We compute the lattice parameter a and density of 14 crystals of space group I4/mcm with optB88-vdW, using CP2K 2026.2, and collect the results in the table. The mean atomic mass does not come from the calculations but follows from the formula.

```
crystal  a (Å)  density (g/cm³)  mean atomic mass (u)
Hf2Rh     6.42           13.028                153.30
Zr2Rh     6.53            7.921                 95.12
SrHfO3    5.74            7.640                 62.82
InTlTe2   8.67            6.892                143.60
Ti2Rh     6.04            6.664                 66.21
SrSnO3    5.73            6.145                 50.87
InTlS2    7.91            6.003                 95.83
SrZrO3    5.81            5.300                 45.37
SrTiO3    5.54            5.028                 36.70
KAuF4     6.04            5.016                 52.01
Al2Cu     6.11            4.275                 39.17
CdGeS2    8.42            3.921                 62.29
KAgF4     5.83            3.733                 37.16
KBrF4     6.17            3.055                 32.50
```

The table places Hf2Rh at the top in density, with 13.028 g/cm³, and KBrF4 at the bottom, with 3.055 g/cm³. Where the density is higher, the mean atomic mass is usually higher too.

One exception involves SrHfO3 and InTlS2. The density of SrHfO3 is higher (7.640 g/cm³ against 6.003 g/cm³), but its mean atomic mass is lower (62.82 u against 95.83 u). InTlS2 is the less dense of the two although its atoms are heavier. The reason is that they take up more room, with a volume per atom of 26.5 Å³ against 13.7 Å³ for SrHfO3.